**Results for sheets that contain zirconium: ionisation energy, band gap and electron affinity**

Here we have 11 sheets that contain zirconium. Their ionisation energy, band gap and electron affinity were computed with PBE, using SIESTA. The geometries come from an earlier relaxation with PBEsol.

```
crystal      ionisation energy (eV)  band gap (eV)  electron affinity (eV)
ZrS2                            6.4            1.1                   5.311
ZrSe2                           5.6            0.4                   5.157
Zr3TeS5                         5.8            0.7                   5.137
Zr3PtSe8                        5.4            0.3                   5.133
ZrHf2S6                         6.2            1.1                   5.130
ZrHf2SeS5                       6.1            1.0                   5.102
Zr2Hf4Se7S5                     5.8            0.7                   5.081
Zr2Hf4Se11S                     5.5            0.5                   5.044
ZrHf2Se6                        5.5            0.5                   5.003
ZrPt3Se8                        5.5            0.5                   4.935
ZrPtSe4                         5.1            0.2                   4.931
```

For the ionisation energy, the extremes are ZrS2 (6.4 eV) and ZrPtSe4 (5.1 eV). On the whole, the ionisation energy follows the band gap: a crystal with a larger band gap usually has a higher ionisation energy. The tendency does not hold for Zr2Hf4Se11S compared with ZrSe2. Although the band gap of Zr2Hf4Se11S is larger, at 0.5 eV against 0.4 eV, its ionisation energy of 5.5 eV is lower than the 5.6 eV of ZrSe2. The 8 crystals that contain selenium have a mean ionisation energy of 5.6 eV, and the others one of 6.1 eV.